The table below lists the density, volume per atom and formation energy of 7 crystals of space group P3m1 that contain carbon, which I calculated with PBE in SIESTA 5.4.2. Unlike the other columns, the mean atomic mass came from the formula alone.

```
crystal      density (g/cm³)  volume per atom (Å³)  formation energy (eV/atom)  mean atomic mass (u)
Ti3Ta5C4                11.2                13.493                     −0.5967                  91.4
VW3CN3                  13.5                10.087                     −0.4967                  82.1
NbW3CN3                 13.6                10.628                     −0.4861                  87.3
TaW3CN3                 15.4                10.621                     −0.4820                  98.3
VWC2                     8.8                12.186                      0.2255                  64.7
Si5Ge2SnC4               4.2                14.945                      0.3901                  37.7
Zr2Ge3Pb4C3              7.4                23.643                      0.5906                 105.4
```

Zr2Ge3Pb4C3 had the largest volume per atom in the table (23.643 Å³), and VW3CN3 had the smallest volume per atom (10.087 Å³). There was a general tendency for a higher density to go with a smaller volume per atom. One exception was Ti3Ta5C4: its density was higher than that of VWC2 (11.2 g/cm³ against 8.8 g/cm³), yet its volume per atom was larger (13.493 Å³ against 12.186 Å³). VWC2 had the smaller volume per atom, yet Ti3Ta5C4 was denser. The reason was the heavier atoms of Ti3Ta5C4, with a mean mass of 91.4 u compared with 64.7 u, since density is the mean atomic mass divided by the volume per atom. With only one element replaced by the next one down its group, the volume per atom showed no steady trend (VW3CN3 10.087 Å³, NbW3CN3 10.628 Å³, TaW3CN3 10.621 Å³). For the 4 crystals that contain tungsten, the volume per atom averaged 10.880 Å³, compared with 17.360 Å³ for the remaining ones.